**Density, formation energy and mean nearest-neighbour distance of crystals of space group P6/mmm**

For 12 crystals of space group P6/mmm, the density, formation energy and mean nearest-neighbour distance were computed at the PET-OMAD-S level with UPET. The table gives the results. The mean atomic mass listed here is derived from the formula rather than calculated.

```
crystal     mean atomic mass (u)  density (g/cm³)  formation energy (eV/atom)  mean nearest-neighbour distance (Å)
VB2                        24.19              5.2                       -0.80                               1.9072
ScNbB4                     30.18              5.4                       -0.92                               2.0070
ScP2                       35.63              3.7                       -0.55                               2.5162
NbP2                       51.62              6.0                        0.00                               2.5143
SrCu5                      67.56              7.3                       -0.04                               2.5688
SrGe2                      77.63              5.2                       -0.50                               2.8157
TaSi2                      79.04              9.1                       -0.06                               2.5576
BaGa5                      80.99              6.2                       -0.29                               2.8396
BaTiIr6Si4                120.90             12.4                       -0.55                               2.5334
SrAu5                     178.75             14.4                       -0.43                               2.8679
BaSrAu10                  182.89             14.5                       -0.42                               2.8698
BaSrHg10                  185.90             11.6                       -0.29                               3.1056
```

In most pairs of crystals, the one with the higher mean atomic mass also has the larger mean nearest-neighbour distance. BaTiIr6Si4 and SrGe2 go against this tendency. BaTiIr6Si4 has the higher mean atomic mass (120.90 u against 77.63 u), yet its mean nearest-neighbour distance, 2.5334 Å, is smaller than that of SrGe2, 2.8157 Å. Of all entries, BaSrHg10 has the largest mean nearest-neighbour distance, 3.1056 Å, and VB2 the smallest, 1.9072 Å.